**Debye temperature, bulk modulus and longitudinal speed of sound of crystals that contain iron**

For this table we took 10 crystals that contain iron and ran EAM calculations in LAMMPS to get their Debye temperature, bulk modulus and longitudinal speed of sound. We did not compute the mean atomic mass. We just read it off the chemical formula.

| crystal | structure | elastic Debye temperature (K) | mean atomic mass (u) | bulk modulus (GPa) | longitudinal speed of sound (km/s) |
|---|---|---|---|---|---|
| Fe3Pt | Cu3Au type | 249 | 90.65 | 158.97 | 4.05 |
| Fe3Au | Cu3Au type | 267 | 91.13 | 131.04 | 3.98 |
| Fe7NiPt8 | Cmmm | 268 | 125.64 | 212.83 | 4.21 |
| Fe2CoAg | Pmmm | 303 | 69.62 | 125.32 | 4.52 |
| Fe2Ni4PdPt | Pm | 322 | 81.00 | 164.26 | 4.58 |
| Fe2Co3Ag3 | P4mm | 322 | 76.51 | 138.37 | 4.69 |
| Fe3Pd | Cu3Au type | 325 | 68.49 | 140.82 | 4.75 |
| Fe2Co2Ni3Pt | Pmm2 | 339 | 75.09 | 173.53 | 4.77 |
| Fe2CoNi4Pd | Pmma | 367 | 63.98 | 151.44 | 5.00 |
| FeCo | Cmmm | 426 | 57.39 | 187.85 | 5.77 |

There was a rough trend: a higher Debye temperature tended to come with a higher longitudinal speed of sound. Take Fe3Au and Fe3Pt. Fe3Au had a higher Debye temperature (267 K vs. 249 K) but a lower longitudinal speed of sound (3.98 km/s vs. 4.05 km/s), which went against the trend. Whether each of these crystals can be made was not something these calculations could answer, and some of them exist only on paper.